# Computed minimum optical phonon frequency and maximum zone-centre phonon frequency without LO shift of crystals that contain gallium

The following data cover 16 crystals that contain gallium. For each, the table gives the minimum optical phonon frequency and maximum zone-centre phonon frequency without LO shift, calculated with r2SCAN in the unnamed code.

\begin{tabular}{lrrr}
\hline
crystal & structure & min. optical phonon at Γ (cm⁻¹) & max. phonon at Γ, no LO shift (cm⁻¹) \\
\hline
AlGa & Cmcm & -44 & 269.5 \\
AlGa4InN6 & Cmmm & 122 & 701.3 \\
GaIn3As4 & P3m1 & 38 & 250.2 \\
GaIn3N4 & P3m1 & 66 & 670.1 \\
GaIn5As6 & P3m1 & 29 & 248.5 \\
GaIn5P6 & P3m1 & 36 & 362.1 \\
GaIn5N6 & P3m1 & 49 & 668.3 \\
Ga2O3 & C2/m & 111 & 761.5 \\
ScGa3C3 & P6\_3/mmc & 77 & 699.7 \\
ZnAlGaO4 & R3m & 107 & 751.4 \\
GaIn3P4 & P3m1 & 47 & 362.0 \\
InGaZnO4 & R3m & 90 & 648.1 \\
Ga2AsP & Cm & 70 & 368.6 \\
GaN & wurtzite & 143 & 696.7 \\
AlGaInSb3 & Cm & 50 & 309.2 \\
Zn2GaPN4 & I-4 & 174 & 884.1 \\
\hline
\end{tabular}

The maximum zone-centre phonon frequency without LO shift ranges from 248.5 cm⁻¹ for GaIn5As6 to 884.1 cm⁻¹ for Zn2GaPN4. The maximum zone-centre phonon frequency without LO shift and the minimum optical phonon frequency tend to go together here. Where the maximum zone-centre phonon frequency without LO shift is higher, the minimum optical phonon frequency is mostly higher as well. ZnAlGaO4 and GaN show an exception. The maximum zone-centre phonon frequency without LO shift is higher for ZnAlGaO4 (751.4 cm⁻¹, against 696.7 cm⁻¹ for GaN), yet the minimum optical phonon frequency of ZnAlGaO4 is lower: 107 cm⁻¹ against 143 cm⁻¹. The frequencies in this table follow the common convention that imaginary values are printed with a minus sign. Whenever one appears, the structure it belongs to is not stable in this form.